## Sheets that contain oxygen compared by electron affinity and minimum direct gap

For 9 sheets that contain oxygen, the electron affinity and minimum direct gap were calculated in GPAW 26.7.0 at the HSE06@PBE level and are listed below. Relaxation of the crystal structures had been carried out with r2SCAN+rVV10 beforehand.

\begin{tabular}{lrrr}
\hline
crystal & form & electron affinity (eV) & minimum direct gap (eV) \\
\hline
B2O3 & 3 layers & 1.8 & 7.2 \\
SnPHO3 & 2 layers & 2.0 & 5.0 \\
MgH2O2 & single layer & 0.9 & 5.0 \\
HfSnO3 & 2 layers & 2.2 & 4.4 \\
NbSn2BiO6 & single layer & 2.1 & 4.2 \\
CdH2O2 & 4 layers & 2.1 & 3.5 \\
Hg2MoO4 & 2 layers & 4.3 & 3.2 \\
GeO & 5 layers & 3.6 & 2.0 \\
SnPbO2 & 2 layers & 2.7 & 2.0 \\
\hline
\end{tabular}

Where electron affinity is larger, minimum direct gap is usually smaller. Against the tendency, HfSnO3 shows a larger electron affinity than CdH2O2 (2.2 eV vs. 2.1 eV), while its minimum direct gap is larger (4.4 eV vs. 3.5 eV). The 3 crystals that contain hydrogen have a mean electron affinity of 1.7 eV. The others average 2.8 eV. The largest electron affinity in the table belongs to Hg2MoO4 (4.3 eV), the smallest to MgH2O2 (0.9 eV).